The table below lists the band gap, ionisation energy and electron affinity of 12 films that contain oxygen, all calculated with PBE0@PBE in GPAW. The crystal structures were relaxed beforehand with PBE.

```
crystal         crystal structure                    film  band gap (eV)  ionisation energy (eV)  electron affinity (eV)
GeSnO4(010)                P2_1/c                   9.4 Å           3.78                    9.79                     6.0
LaNbSi2O8(100)              I-4m2                   3.5 Å           4.16                    8.30                     4.1
BeO(100)                 P4_2/mnm                  11.6 Å           8.01                    8.61                     0.6
LiTaO3(11-20)                 R3c                  10.4 Å           5.97                    8.24                     2.3
Mg2SO(110)                 P4/mmm                   9.7 Å           5.17                    6.98                     1.8
MgO(110)                rock salt                   9.0 Å           4.34                    6.41                     2.1
SnSiO4(010)                  Cmmm                   6.5 Å           3.91                    9.26                     5.3
In2O3(0001)                  R-3c                   9.8 Å           3.35                    8.01                     4.7
AlGaO3(100)                  C2/m                  11.8 Å           5.49                    8.57                     3.1
YIn3O6(0001)                    –  10 Å, Y at the surface           3.92                    5.29                     1.4
MgBe3O4(010)                   Cm                   5.7 Å           6.48                    7.82                     1.3
YAlO3(11-20)                 R-3c                   5.3 Å           6.28                    7.91                     1.6
```

There is a general tendency here: where the electron affinity is larger, the band gap is usually smaller. This does not hold for LiTaO3(11-20) and YIn3O6(0001). The electron affinity of LiTaO3(11-20) is larger (2.3 eV against 1.4 eV), but its band gap of 5.97 eV is larger than the 3.92 eV of YIn3O6(0001). In this set, In2O3(0001) has the smallest band gap, at 3.35 eV, and BeO(100) the largest band gap, at 8.01 eV.